Table of mean nearest-neighbour distance, net spin moment per atom, density of states near the Fermi level and surface energy for films with (110) faces that contain palladium

For 11 films with (110) faces that contain palladium, the mean nearest-neighbour distance, net spin moment per atom, density of states near the Fermi level and surface energy were calculated with PBE, using VASP, and are given below.

\begin{tabular}{lrrrrrr}
\hline
crystal & crystal structure & film & mean nearest-neighbour distance (Å) & net moment per atom (μB) & DOS within 0.2 eV of the Fermi level (states/eV per atom) & surface energy (J/m²) \\
\hline
FePd(110) & P4/mmm & 15.3 Å & 2.638 & 1.7 & 0.82 & 1.8 \\
MnCoNiPd(110) & Pmm2 & 8.6 Å & 2.476 & 1.6 & 0.95 & 1.6 \\
Fe3Pd2Pt(110) & P4/mmm & 5.8 Å & 2.628 & 1.8 & 0.95 & 1.9 \\
FeCo2Pd(110) & P4mm & 7.5 Å & 2.438 & 1.7 & 0.98 & 2.0 \\
NiAg2Pd(110) & Pmmm & 9.1 Å & 2.644 & 0.1 & 1.00 & 1.0 \\
Fe2PdPt(110) & P4/mmm & 3.8 Å & 2.565 & 1.8 & 1.05 & 1.9 \\
MnCo2Pd(110) & P4mm & 3.9 Å & 2.406 & 2.0 & 1.17 & 1.9 \\
NiAu2Pd(110) & P4/mmm & 6.2 Å & 2.664 & 0.2 & 1.28 & 1.3 \\
NiPd(110) & P4/mmm & 9.6 Å & 2.581 & 0.6 & 1.64 & 1.7 \\
NiPdPt2(110) & Pmmm & 8.9 Å & 2.666 & 0.4 & 1.69 & 1.5 \\
Ni3Pd2(110) & I4/mmm & 5.7 Å & 2.456 & 0.6 & 1.69 & 1.7 \\
\hline
\end{tabular}

Of the crystals in the table, MnCo2Pd(110) had the largest net spin moment per atom, at 2.0 μB, and NiAg2Pd(110) the smallest, at 0.1 μB. Where the net spin moment per atom was larger, the surface energy was usually higher too.

One counterexample was Fe3Pd2Pt(110), whose net spin moment per atom of 1.8 μB was larger than that of FeCo2Pd(110), at 1.7 μB. Its surface energy, 1.9 J/m², was nevertheless lower than the 2.0 J/m² found for FeCo2Pd(110). Of the crystals in the table, 6 contain nickel. Their net spin moment per atom averaged 0.6 μB, whereas the others averaged 1.8 μB.